Outward shift of the neighbours, defect formation energy, maximum gap near the Fermi level and maximum shift of a host atom for a set of oxygen vacancies in crystals that contain oxygen

For this exercise I calculated the outward shift of the neighbours, defect formation energy, maximum gap near the Fermi level and maximum shift of a host atom of 8 oxygen vacancies in crystals that contain oxygen with r2SCAN, running the unnamed code, and collected the results in the table below.

| crystal | crystal structure | defect | mean outward shift of neighbours (Å) | defect formation energy (eV) | max. gap near the Fermi level (eV) | max. shift of a host atom (Å) |
|---|---|---|---|---|---|---|
| Si2GeO6 | C2 | O vacancy (site 3 of 3), cell of 53 atoms | -0.303 | 5.583 | 5.06 | 0.5 |
| TaNbO5 | Amm2 | O vacancy (next to 1 Nb and 1 Ta), +2.4% biaxial strain in the (001) plane, cell of 27 atoms | 0.380 | 6.088 | 1.74 | 0.5 |
| Mg5Zn2O7 | C2/m | O vacancy (next to 3 Mg and 3 Zn), cell of 55 atoms | -0.058 | 5.709 | 2.86 | 0.4 |
| La2O3 | C2/m | O vacancy (4-fold site), −2.4% biaxial strain in the (10-10) plane, cell of 29 atoms | -0.012 | 6.860 | 3.29 | 0.3 |
| Ga3InO6 | Cm | O vacancy (site 1 of 6), cell of 29 atoms | -0.065 | 4.633 | 2.38 | 0.2 |
| MgZnO2 | R-3m | O vacancy, cell of 51 atoms | -0.054 | 5.669 | 2.40 | 0.2 |
| WO3 | P6/mmm | O vacancy (site 2 of 2), cell of 23 atoms | 0.107 | 1.321 | 1.17 | 0.1 |
| LiNbO2 | P6_3/mmc | O vacancy, cell of 31 atoms | 0.035 | 6.037 | 1.27 | 0.1 |

Crystals with a larger outward shift of the neighbours mostly have a smaller maximum gap near the Fermi level. Not every pair fits. The maximum gap near the Fermi level of the O vacancy in La2O3 is larger than that of the O vacancy in Ga3InO6 (3.29 eV against 2.38 eV), although the outward shift of the neighbours of the O vacancy in La2O3 is larger (-0.012 Å against -0.065 Å). No crystal in the table has a maximum gap near the Fermi level above that of the O vacancy in Si2GeO6 (5.06 eV) or below that of the O vacancy in WO3 (1.17 eV).